We compute the density and volume per atom of 15 crystals of space group C2/m that contain silicon with SevenNet-l3i5, using SevenNet, and collect the results in the table below. The mean atomic mass does not come from the calculations but follows directly from the formula.

| crystal | density (g/cm³) | volume per atom (Å³) | mean atomic mass (u) |
|---|---|---|---|
| W3Si4Ge2 | 10.487 | 14.2 | 89.90 |
| TaWSi4 | 9.281 | 14.2 | 79.52 |
| SiGeSn | 4.710 | 25.8 | 73.14 |
| Y2Si2Se7 | 4.066 | 29.2 | 71.53 |
| HfCoNiSi2 | 8.657 | 13.5 | 70.46 |
| SiGe4 | 4.604 | 23.0 | 63.72 |
| SiGe3 | 4.462 | 22.9 | 61.49 |
| Zr2HfCo6Si6 | 7.234 | 13.5 | 58.87 |
| Si3Ge2 | 3.515 | 21.7 | 45.90 |
| Si2Ge | 3.324 | 21.4 | 42.93 |
| Y4SiO8 | 4.648 | 14.1 | 39.36 |
| CdSiO3 | 5.672 | 11.0 | 37.70 |
| Y2Si2O7 | 3.890 | 13.4 | 31.45 |
| ZrSi3O8 | 4.562 | 9.2 | 25.29 |
| Si3GeO8 | 4.696 | 8.4 | 23.74 |

A higher mean atomic mass mostly goes with a larger volume per atom in this set. W3Si4Ge2 and SiGe4 illustrate a departure: the mean atomic mass is 89.90 u for W3Si4Ge2 and 63.72 u for SiGe4, but the volume per atom of W3Si4Ge2 (14.2 Å³) is smaller than that of SiGe4 (23.0 Å³). The 5 crystals that contain oxygen have a mean volume per atom of 11.2 Å³, and the remaining ones a mean volume per atom of 19.9 Å³.